# Calculated volume per atom and density of crystals that contain palladium

Calculations with PET-OMat-S in UPET were carried out for 8 crystals that contain palladium. The table gives the resulting volume per atom and density. The mean atomic mass is not a product of the calculations. It is fixed by the chemical formula.

```
crystal        structure  mean atomic mass (u)  volume per atom (Å³)  density (g/cm³)
Co2Pd2BiSbAs2       Pmm2                 101.4                  18.0              9.4
MnFe2PdB2           Cmm2                  49.1                   9.9              8.3
PdPt              P4/nmm                 150.8                  15.4             16.2
CuPdSnBi            Pmm2                 124.4                  21.4              9.6
Al2Ni9Pd          P4/mmm                  57.4                  11.5              8.3
SrZnPdGe2          I-4m2                  80.9                  20.3              6.6
TiPdPt2Si3Ge          Pm                  87.7                  15.8              9.2
Co2PdPtO4           C2/m                  60.4                  10.5              9.6
```

Of the crystals in the table, CuPdSnBi has the largest volume per atom (21.4 Å³) and MnFe2PdB2 the smallest (9.9 Å³). Crystals with a larger volume per atom tend to have a higher mean atomic mass as well. SrZnPdGe2 and PdPt run against this tendency. SrZnPdGe2 has the larger volume per atom of the two (20.3 Å³ against 15.4 Å³), yet its mean atomic mass is lower (80.9 u against 150.8 u).